The table lists the maximum zone-centre phonon frequency without LO shift and formation energy of 12 crystals that contain lanthanum, calculated with PBEsol in the unnamed code.

```
crystal                    max. phonon at Γ, no LO shift (cm⁻¹)  formation energy (eV/atom)
LaBi2 (Cmce)                                              130.0                      −0.752
LaSe (rock salt)                                          187.7                      −2.029
LaScGe (I4/mmm)                                           242.7                      −0.739
LaNi2Ge2 (I4/mmm)                                         243.8                      −0.729
LaScSe3 (Pnma)                                            270.9                      −1.898
Cs2LiLaCl6 (Fm-3m)                                        275.5                      −2.209
LaAl6 (Pm-3m)                                             585.6                       0.609
LaAlO3 (cubic perovskite)                                 672.4                      −3.397
NaLaZr2O6 (Amm2)                                          758.4                      −3.214
Sr2LaNbO6 (Pmm2)                                          768.3                      −2.953
LaMg2TaO6 (C2/m)                                          795.0                      −2.875
LaYSi2O7 (C2)                                             983.1                      −3.269
```

The highest formation energy in the table belongs to LaAl6, at 0.609 eV/atom, and the lowest to LaAlO3, at −3.397 eV/atom. Where the maximum zone-centre phonon frequency without LO shift is higher, the formation energy is usually lower. Compare LaAl6 with LaSe: the maximum zone-centre phonon frequency without LO shift is 585.6 cm⁻¹ against 187.7 cm⁻¹, while the formation energy is 0.609 eV/atom against −2.029 eV/atom, so LaAl6 has the higher formation energy despite the higher maximum zone-centre phonon frequency without LO shift.